For this exercise I calculated the Fermi velocity and maximum atomic spin moment of 7 crystals that contain silicon with LDA, running VASP, and collected the results in the table below. The mean atomic mass column is taken from the formula, not from the calculations.

| crystal | structure | mean atomic mass (u) | mean Fermi velocity (×10⁵ m/s) | max. spin moment of an atom (μB) |
|---|---|---|---|---|
| MnSiSb2 | P3m1 | 81.6 | 3.461 | 3.1 |
| CrWSiN | Pmm2 | 69.5 | 2.673 | 0.0 |
| EuSiCO | P3m1 | 52.0 | 1.566 | 6.2 |
| FeCoRhSi | F-43m | 61.4 | 1.861 | 2.6 |
| FeSi | P6_3/mmc | 42.0 | 2.088 | 0.0 |
| MnFe2Si | Heusler | 48.7 | 1.316 | 2.3 |
| Co2SiGe | P4/mmm | 54.6 | 2.829 | 0.3 |

Sorting the table by mean atomic mass does not bring the maximum atomic spin moment values into any recognizable order.